# Calculated surface energy and mean nearest-neighbour distance for a set of films that contain arsenic

For 12 films that contain arsenic, the surface energy and mean nearest-neighbour distance were computed with MACE-MPA-0 in MACE 0.3.16. The table shows them.

\begin{tabular}{lrrrr}
\hline
crystal & crystal structure & film & surface energy (J/m²) & mean nearest-neighbour distance (Å) \\
\hline
Ga2InSb2As(11-20) & P3m1 & 6.6 Å & 0.38 & 2.595 \\
MgSnAs2(11-20) & R3m & 8.6 Å & 0.43 & 2.610 \\
Al2Ga3Sb3As2(010) & Cm & 8.4 Å & 0.47 & 2.526 \\
Al2SbAs(11-20) & R3m & 12.7 Å & 0.52 & 2.508 \\
Al5Sb3As2(100) & I-4m2 & 8.5 Å & 0.53 & 2.545 \\
Al3As2P(100) & I-4m2 & 7.9 Å & 0.68 & 2.396 \\
Al4GaAsP4(010) & Cm & 3.9 Å & 0.71 & 2.329 \\
B3SbAs2(100) & Imm2 & 3.5 Å & 0.74 & 1.982 \\
Cu2As(100) & P4/nmm & 5.6 Å & 0.74 & 2.391 \\
YZnAsO(100) & P4/nmm & 7.9 Å & 0.87 & 2.315 \\
Cr2SbAs(11-20) & P-6m2 & 7.6 Å & 1.02 & 2.553 \\
Co2W2BAs(100) & Pmn2\_1 & 6.8 Å & 2.48 & 2.192 \\
\hline
\end{tabular}

As a tendency, a higher surface energy goes with a smaller mean nearest-neighbour distance. Not every pair follows the tendency. Cr2SbAs(11-20) has a higher surface energy than Al3As2P(100) (1.02 J/m² against 0.68 J/m²), yet its mean nearest-neighbour distance of 2.553 Å is larger than the 2.396 Å of Al3As2P(100). The mean nearest-neighbour distance is largest for MgSnAs2(11-20) (2.610 Å) and smallest for B3SbAs2(100) (1.982 Å).